The following table summarises the change in volume per atom and distance to the site's neighbours of 6 antimony-doped crystals that contain gallium, each calculated with r2SCAN as implemented in VASP 6.6.1.

```
crystal     crystal structure                      defect  change in volume (%)  mean distance to neighbours (Å)
Nb3Ga                   Pm-3n  Sb-doped, cell of 32 atoms                  1.03                           2.9621
Ga2AsP                  P-4m2  Sb-doped, cell of 32 atoms                  1.60                           2.5736
AlGa2As2P                Imm2  Sb-doped, cell of 30 atoms                  1.68                           2.5944
Al5GaAs2P4                 Cm  Sb-doped, cell of 36 atoms                  2.08                           2.5863
AlGa3P4                 P-4m2  Sb-doped, cell of 32 atoms                  2.28                           2.5546
GaInSe2                P4/mmm  Sb-doped, cell of 32 atoms                  0.83                           2.8854
```

Looking down the table, one sees that the change in volume per atom mostly runs opposite to the distance to the site's neighbours: crystals with a larger distance to the site's neighbours usually have a smaller change in volume per atom. Sb-doped Nb3Ga is an exception to this trend: its distance to the site's neighbours is larger than that of Sb-doped GaInSe2 (2.9621 Å against 2.8854 Å), yet its change in volume per atom is larger (1.03 % against 0.83 %). Averaged over the 3 crystals that contain aluminium, the change in volume per atom is 2.01 %. For the others, the mean is 1.15 %. The change in volume per atom ranges from 0.83 % for Sb-doped GaInSe2 to 2.28 % for Sb-doped AlGa3P4.